The table lists the electron affinity, band gap and ionisation energy of 7 films with (10-10) faces. All values were calculated with TPSS in VASP 6.6.1. The relaxation of the structures was done beforehand, with PBE.

```json
[
  {"crystal": "LiI(10-10)", "crystal structure": "wurtzite", "film": "4.0 Å", "electron affinity (eV)": 1.61, "band gap (eV)": 5.099, "ionisation energy (eV)": 6.7},
  {"crystal": "HfSiO4(10-10)", "crystal structure": "P6_3mc", "film": "5.1 Å", "electron affinity (eV)": 2.89, "band gap (eV)": 4.744, "ionisation energy (eV)": 7.6},
  {"crystal": "CsCdBr3(10-10)", "crystal structure": "P6_3/mmc", "film": "20.5 Å", "electron affinity (eV)": 2.64, "band gap (eV)": 3.281, "ionisation energy (eV)": 5.9},
  {"crystal": "MgO(10-10)", "crystal structure": "wurtzite", "film": "5.7 Å", "electron affinity (eV)": 2.43, "band gap (eV)": 3.118, "ionisation energy (eV)": 5.6},
  {"crystal": "AlN(10-10)", "crystal structure": "wurtzite", "film": "13.5 Å", "electron affinity (eV)": 2.82, "band gap (eV)": 2.795, "ionisation energy (eV)": 5.6},
  {"crystal": "CdS(10-10)", "crystal structure": "P6_3mc", "film": "10.9 Å", "electron affinity (eV)": 4.44, "band gap (eV)": 1.323, "ionisation energy (eV)": 5.8},
  {"crystal": "InAs(10-10)", "crystal structure": "wurtzite", "film": "15.1 Å", "electron affinity (eV)": 4.43, "band gap (eV)": 0.440, "ionisation energy (eV)": 4.9}
]
```

In most cases, a larger band gap goes with a higher ionisation energy. There may be exceptions. Compare MgO(10-10) with CdS(10-10). The band gap is larger for MgO(10-10) (3.118 eV) than for CdS(10-10) (1.323 eV). But the ionisation energy of MgO(10-10) (5.6 eV) is lower than that of CdS(10-10) (5.8 eV).